### Calculated mean nearest-neighbour distance, ionisation energy and minimum direct gap of films with (110) faces that contain tellurium

For 11 films with (110) faces that contain tellurium, the mean nearest-neighbour distance, ionisation energy and minimum direct gap were calculated with r2SCAN, using the unnamed code. The results are given in the following table.

| crystal | crystal structure | film | mean nearest-neighbour distance (Å) | ionisation energy (eV) | minimum direct gap (eV) |
|---|---|---|---|---|---|
| SrCaTe2(110) | P4/mmm | 12.9 Å | 3.215 | 4.795 | 2.23 |
| ThBaTe4(110) | C2/m | 5.7 Å | 3.003 | 5.359 | 1.44 |
| GeSn4Te5(110) | I4 | 13.9 Å | 2.917 | 4.564 | 1.04 |
| MgHgTe2(110) | I-42d | 11.4 Å | 2.772 | 5.593 | 1.73 |
| HgTe(110) | zinc blende | 9.2 Å | 2.768 | 5.129 | 0.98 |
| In2GeTe(110) | I-42d | 6.8 Å | 2.706 | 4.854 | 0.77 |
| HgZnTe2(110) | I-42d | 13.4 Å | 2.665 | 5.250 | 1.21 |
| MgZnTe2(110) | – | 11 Å, Te at the surface | 2.646 | 5.706 | 2.66 |
| LaBiTe2O(110) | P4/nmm | 8.5 Å | 2.635 | 4.542 | 0.60 |
| Mg5Zn5Te6Se4(110) | – | 11 Å, Se at the surface | 2.548 | 5.701 | 2.25 |
| Ga2GeTe(110) | I-42d | 4.2 Å | 2.481 | 5.251 | 1.49 |

Among these crystals, LaBiTe2O(110) had the lowest ionisation energy (4.542 eV) and MgZnTe2(110) the highest (5.706 eV). The minimum direct gap and the ionisation energy tended to rise together: where the minimum direct gap was larger, the ionisation energy was usually higher as well. An exception to this tendency was SrCaTe2(110): its minimum direct gap was larger than that of ThBaTe4(110) (2.23 eV against 1.44 eV), yet its ionisation energy was lower (4.795 eV against 5.359 eV). GeSn4Te5(110) and In2GeTe(110) also departed from the tendency: the minimum direct gap of GeSn4Te5(110) was larger (1.04 eV compared with 0.77 eV), but its ionisation energy (4.564 eV) was lower than the ionisation energy of In2GeTe(110) (4.854 eV). A mean ionisation energy of 5.667 eV was found for the 3 crystals that contain magnesium, and one of 4.968 eV for the rest.